### Effective hole mass and effective electron mass computed for crystals of three elements

For 7 crystals of three elements we calculated the effective hole mass and effective electron mass with LDA, using FLEUR MaX-R8.1, and the results are collected in the table below. Each structure was first relaxed with rVV10, and these calculations started from the result.

```
crystal            hole mass (mₑ)  electron mass (mₑ)
GeBi2Te4 (R-3m)               0.1               0.119
Sc2Ge2Se5 (P-3m1)             0.7               0.221
SnPb2I6 (P-3m1)               0.7               0.311
GePbO2 (P4/nmm)               1.1               0.336
Sc2Ge2Te5 (P-3m1)             0.8               0.506
MoTeSe (P6_3mc)               1.1               0.581
CdSnO2 (P4/nmm)               0.9               0.589
```

- The largest effective electron mass in the table belongs to CdSnO2, at 0.589 mₑ, while GeBi2Te4 has the smallest, at 0.119 mₑ.
- The effective hole mass and the effective electron mass broadly rise together: a larger effective hole mass usually comes with a larger effective electron mass.
- A counterexample is GePbO2, whose effective hole mass (1.1 mₑ) is larger than that of CdSnO2 (0.9 mₑ) but whose effective electron mass (0.336 mₑ) is smaller than the value for CdSnO2 (0.589 mₑ).
- The 4 crystals that contain germanium have a mean effective electron mass of 0.295 mₑ, compared with 0.494 mₑ for the others.